### Table of crystals with the Heusler structure with their Fermi velocity, formation energy and volume per atom

Calculations with vdW-DF-cx, run in SIESTA, provide the Fermi velocity, formation energy and volume per atom of the 10 crystals with the Heusler structure in the table below.

```
crystal  mean Fermi velocity (×10⁵ m/s)  formation energy (eV/atom)  volume per atom (Å³)
LuNi2Sn                             3.9                       -0.51                 15.92
LiNi2Sn                             5.1                       -0.21                 13.42
Li2CuP                              5.2                       -0.28                 12.46
LiLuCu2                             5.4                       -0.03                 16.21
Li2CuAs                             5.6                       -0.30                 13.54
Ni2AgSn                             5.9                       -0.03                 14.52
Li2CuSb                             6.4                       -0.25                 15.62
LuInCu2                             7.2                       -0.32                 16.91
Li2CuBi                             7.3                       -0.17                 16.72
LuTlCu2                             8.0                       -0.15                 17.27
```

The volume per atom ranges from 12.46 Å³ for Li2CuP to 17.27 Å³ for LuTlCu2. Crystals with a larger volume per atom mostly have a higher Fermi velocity as well. LuNi2Sn runs against this tendency: its volume per atom is larger than that of Li2CuAs (15.92 Å³ against 13.54 Å³), yet its Fermi velocity is lower (3.9 ×10⁵ m/s against 5.6 ×10⁵ m/s). In the series Li2CuP 12.46 Å³, Li2CuAs 13.54 Å³, Li2CuSb 15.62 Å³, Li2CuBi 16.72 Å³, only one element changes, moving down its group, and the volume per atom increases at every step.